**Results on maximum atomic spin moment and formation energy for crystals that contain titanium**

The table below lists maximum atomic spin moment and formation energy for 10 crystals that contain titanium, all calculated at the PBE+U level with VASP.

```
crystal       structure  max. spin moment of an atom (μB)  formation energy (eV/atom)
Ba3Ti2VO9        C222_1                               1.0                       −3.31
La2TiMnO7        Cmc2_1                               3.0                       −3.29
Eu3TiO5          I4/mcm                               6.7                       −3.29
K3Ti7CoO17           Cm                               0.0                       −3.11
TiVO3               R3c                               2.5                       −2.98
Ti2VCuO6             R3                               1.9                       −2.77
Li4Ti3Cr2O12        P-1                               2.2                       −2.77
Ti2Mn2O7           C2/m                               3.9                       −2.74
NaTi4Ni3O12        Im-3                               1.7                       −2.57
TiCrTl4O6          C2/c                               3.0                       −1.70
```

The highest formation energy in the table belongs to TiCrTl4O6, at −1.70 eV/atom, and the lowest to Ba3Ti2VO9, at −3.31 eV/atom. No clear connection between formation energy and maximum atomic spin moment appears in these results.

Whether each of these crystals can actually be made is not shown by such calculations. Some of them exist only on paper.